**How crystals that contain caesium differ in band gaps**

None of the values below were measured. The band gaps of these 9 crystals that contain caesium were calculated with RPBE in GPAW. The atoms sit where a prior relaxation with PBE placed them. Mean atomic mass comes straight from the formula rather than from the calculations.

| crystal | band gap (eV) | mean atomic mass (u) |
|---|---|---|
| Cs2RbInF6 (Fm-3m) | 5.60 | 58 |
| Cs2Ca2Br3Cl3 (P-6m2) | 4.65 | 69 |
| CsCaBr3 (P6_3/mmc) | 4.44 | 83 |
| Cs3ICl2 (P-6m2) | 3.96 | 99 |
| CsYCdSe3 (Cmcm) | 2.26 | 95 |
| CsYCdTe3 (Cmcm) | 1.67 | 120 |
| Cs2SnI4Br2 (Imm2) | 0.61 | 117 |
| Cs2PdBiAs (Amm2) | 0.60 | 131 |
| CsCd4As3 (P4/mmm) | 0.34 | 101 |

As a rule, the mean atomic mass falls as the band gap rises in this table. Not every pair fits. With a band gap of 1.67 eV, CsYCdTe3 is ahead of CsCd4As3 at 0.34 eV, but its mean atomic mass of 120 u is higher than the 101 u of CsCd4As3. Cs2RbInF6 tops the list for band gap with 5.60 eV, while CsCd4As3 comes last with 0.34 eV. One known tendency of RPBE is to give band gaps smaller than measured.